Each row of the table is one of 8 crystals of space group P6_3/mmc, and the columns give the density of states near the Fermi level and formation energy. These numbers were not measured but calculated, with PBEsol in Quantum ESPRESSO.

```
crystal  DOS within 0.2 eV of the Fermi level (states/eV per atom)  formation energy (eV/atom)
Ag3Au                                                         0.31                      −0.035
Y2In                                                          1.34                      −0.432
Cu3Au                                                         0.33                      −0.038
Zr3Pt                                                         1.08                      −0.426
Ba3LiN                                                        0.78                      −0.319
MoAs                                                          0.48                      −0.253
TiSi                                                          0.26                      −0.063
LiTaF3                                                        0.90                      −1.883
```

Comparing any two crystals in the table, the one with the higher formation energy will usually have the lower density of states near the Fermi level. This is a general pattern rather than a rule without exceptions. We can see an exception when we compare Ag3Au with TiSi. Ag3Au has the higher formation energy (−0.035 eV/atom against −0.063 eV/atom), and yet its density of states near the Fermi level of 0.31 states/eV per atom is higher than the 0.26 states/eV per atom of TiSi. The crystal with the highest density of states near the Fermi level is Y2In (1.34 states/eV per atom), and the one with the lowest density of states near the Fermi level is TiSi (0.26 states/eV per atom).